We calculate the maximum atomic spin moments of 15 crystals of space group Fd-3m. We use PBEsol and run the calculations in VASP 6.6.1. The table below shows the results. We list the mean atomic mass for comparison. It comes from the formula, not from the calculations.

| crystal | max. spin moment of an atom (μB) | mean atomic mass (u) |
|---|---|---|
| CoRh | 1.83 | 81 |
| Y2Mn2O7 | 2.77 | 36 |
| Gd2Ti2O7 | 6.77 | 47 |
| Mn3Ni2Si | 3.31 | 52 |
| FeNi | 2.47 | 57 |
| Co | 1.76 | 59 |
| Gd2Mo2O7 | 6.80 | 56 |
| Pr2V2O7 | 1.78 | 45 |
| In2Os2O7 | 0.62 | 66 |
| Lu2Mn2O7 | 2.78 | 52 |
| FeRu | 1.68 | 78 |
| Y2Mn2S7 | 2.84 | 47 |
| Fe3C4 | 1.29 | 31 |
| Mn2Cd2O7 | 2.11 | 41 |
| Y2Mn2Se7 | 3.08 | 76 |

The maximum atomic spin moment of Gd2Mo2O7 is 6.80 μB. This is the largest value here. The smallest value belongs to In2Os2O7, at 0.62 μB. We find no clear link between the mean atomic mass and the maximum atomic spin moment in these crystals. FeNi and Gd2Mo2O7 have nearly the same mean atomic mass, 57 u and 56 u. Their maximum atomic spin moment differs clearly: 2.47 μB against 6.80 μB.